In this example, 6 crystals of four elements are compared. Their band gap and net spin moment per atom were calculated with HSE06, using VASP. Before these calculations, the crystal structures had been relaxed with PBE.

```
crystal,structure,band gap (eV),net moment per atom (μB)
NaLiMn2Te4,Pm,0.00,1.0
LiMnPO4,Pnma,4.79,0.7
K2NaFeF6,Fm-3m,5.14,0.5
YTi4Cu3O12,Im-3,0.00,0.1
MnHgPb2O4,P4/mmm,1.31,0.0
ZrTiMn2O6,R3,3.61,0.0
```

The band gap does not follow the net spin moment per atom in any clear way for the crystals listed here.